**Bulk modulus, Young's modulus, maximum zone-centre phonon frequency without LO shift and longitudinal speed of sound for crystals that contain titanium**

Calculated values of bulk modulus, Young's modulus, maximum zone-centre phonon frequency without LO shift and longitudinal speed of sound for 11 crystals that contain titanium follow. Method: SevenNet-0. Program: SevenNet.

| crystal | structure | bulk modulus (GPa) | Young's modulus (GPa) | max. phonon at Γ, no LO shift (cm⁻¹) | longitudinal speed of sound (km/s) |
|---|---|---|---|---|---|
| Ti2NbN3 | P-3m1 | 263 | 269.2 | 583.30 | 7.95 |
| TiNbV2O8 | Immm | 222 | 162.9 | 689.82 | 8.05 |
| HfTiW2Si4 | Pmm2 | 196 | 131.9 | 430.36 | 5.25 |
| TiSiO4 | P2_1 | 14 | 43.6 | 1176.35 | 4.59 |
| MgTiO3 | C2/c | 105 | 127.3 | 820.66 | 7.13 |
| TiTa3Cr2C6 | P3 | 193 | 124.2 | 696.80 | 5.12 |
| TiSiO4 | C222_1 | 15 | 44.2 | 1141.41 | 4.72 |
| TiTaMo | I4mm | 192 | 90.0 | 200.38 | 4.67 |
| Ti5Cr2N7 | C2/m | 236 | 225.6 | 634.75 | 7.91 |
| TiTaNbO6 | C2/m | 198 | 188.4 | 726.68 | 6.68 |
| K2TiWO6 | P4/mmm | 159 | 253.4 | 785.88 | 7.45 |

Of these crystals, TiSiO4 (P2_1) has the highest maximum zone-centre phonon frequency without LO shift, at 1176.35 cm⁻¹, and TiTaMo the lowest maximum zone-centre phonon frequency without LO shift, at 200.38 cm⁻¹. Crystals with a higher bulk modulus mostly have a lower maximum zone-centre phonon frequency without LO shift.

The tendency fails for TiNbV2O8 compared with TiTaMo: bulk modulus 222 GPa against 192 GPa, yet maximum zone-centre phonon frequency without LO shift 689.82 cm⁻¹ against 200.38 cm⁻¹, so its maximum zone-centre phonon frequency without LO shift is higher despite its higher bulk modulus. Crystals that contain oxygen (6 in the table) average 890.13 cm⁻¹ in maximum zone-centre phonon frequency without LO shift, the remaining ones 509.12 cm⁻¹. Similar bulk modulus does not imply similar maximum zone-centre phonon frequency without LO shift: TiTa3Cr2C6 and TiTaMo have 193 GPa and 192 GPa but 696.80 cm⁻¹ and 200.38 cm⁻¹.